Calculated maximum gap near the Fermi level, distance to the site's neighbours and change in volume per atom of point defects in crystals that contain sulfur

For 13 point defects in crystals that contain sulfur, the maximum gap near the Fermi level, distance to the site's neighbours and change in volume per atom were calculated with PBE+D3(BJ) using VASP 6.6.1, and the results are collected in the table below.

| crystal | crystal structure | defect | max. gap near the Fermi level (eV) | mean distance to neighbours (Å) | change in volume (%) |
|---|---|---|---|---|---|
| W4Se5S3 | P3m1 | 6.67% Cl | 0.30 | 2.4949 | -0.68 |
| Sb2S3 | R-3m | Cl-doped, −0.5% biaxial strain in the (0001) plane, cell of 35 atoms | 0.30 | 2.9974 | 1.21 |
| Ga6In2Se5S3 | P3m1 | 5.56% Cd | 0.33 | 2.6029 | 0.19 |
| MoSeS | P3m1 | I-doped, cell of 36 atoms | 0.44 | 2.7570 | 0.86 |
| WMo3Se4S4 | R3m | P-doped, cell of 24 atoms | 0.44 | 2.4151 | -2.10 |
| HfSnS4 | P-3m1 | P-doped, cell of 24 atoms | 0.45 | 2.5727 | -1.69 |
| Sn2SeS3 | P3m1 | 8.33% Br, −1% biaxial strain in the (0001) plane | 0.48 | 2.8542 | 1.94 |
| SnS2 | CdI2 type | 25% Ga, +1.6% biaxial strain in the (0001) plane | 0.65 | 2.5148 | -7.56 |
| WS2 | R3m | 25% V | 0.71 | 2.3536 | -2.41 |
| MoS2 | R3m | In-doped, cell of 36 atoms | 0.75 | 2.5796 | 2.16 |
| SnSeS | P3m1 | Br-doped, +0.75% biaxial strain in the (0001) plane, cell of 27 atoms | 0.79 | 2.9047 | 2.09 |
| GaS | P6_3/mmc | Ge-doped, −2.25% biaxial strain in the (0001) plane, cell of 32 atoms | 0.93 | 2.4186 | 0.04 |
| Sb2SeSI2 | P2_1/m | Pb-doped, cell of 24 atoms | 1.43 | 2.8846 | 0.35 |

There is no evident relation in this table between the maximum gap near the Fermi level of a crystal and its change in volume per atom.